Calculated maximum zone-centre phonon frequency without LO shift and longitudinal speed of sound for crystals that contain gallium

Here are 11 crystals that contain gallium. The maximum zone-centre phonon frequency without LO shift and longitudinal speed of sound in each row come from PBE calculations run in the unnamed plane-wave code.

```
crystal           max. phonon at Γ, no LO shift (cm⁻¹)  longitudinal speed of sound (km/s)
Al2GaInO6 (R3)                                  664.93                               7.542
Ga2O3 (R-3c)                                    647.55                               7.136
ScGaO3 (R-3c)                                   636.68                               7.187
LaSc2GaO6 (R3)                                  636.56                               6.622
YGaIn2N4 (Cm)                                   604.71                               5.535
Sc4GaN5 (C2/m)                                  604.55                               8.799
YGa2N3 (P-3m1)                                  597.74                               6.443
GaAlP2 (P-4m2)                                  423.38                               6.781
Ga2S3 (R-3c)                                    345.48                               5.348
AlGa4Sb5 (I-4m2)                                317.12                               4.070
AlGaFe2 (P4/mmm)                                313.32                               6.418
```

The maximum zone-centre phonon frequency without LO shift ranges from 313.32 cm⁻¹ for AlGaFe2 up to 664.93 cm⁻¹ for Al2GaInO6. Crystals with a higher longitudinal speed of sound mostly have a higher maximum zone-centre phonon frequency without LO shift too.

Compare Sc4GaN5 and Ga2O3. The longitudinal speed of sound of Sc4GaN5 is higher, 8.799 km/s against 7.136 km/s, but its maximum zone-centre phonon frequency without LO shift is lower: 604.55 cm⁻¹ against 647.55 cm⁻¹. Same longitudinal speed of sound within a small margin, 6.443 km/s for YGa2N3 and 6.418 km/s for AlGaFe2, but a clear gap in maximum zone-centre phonon frequency without LO shift: 597.74 cm⁻¹ and 313.32 cm⁻¹.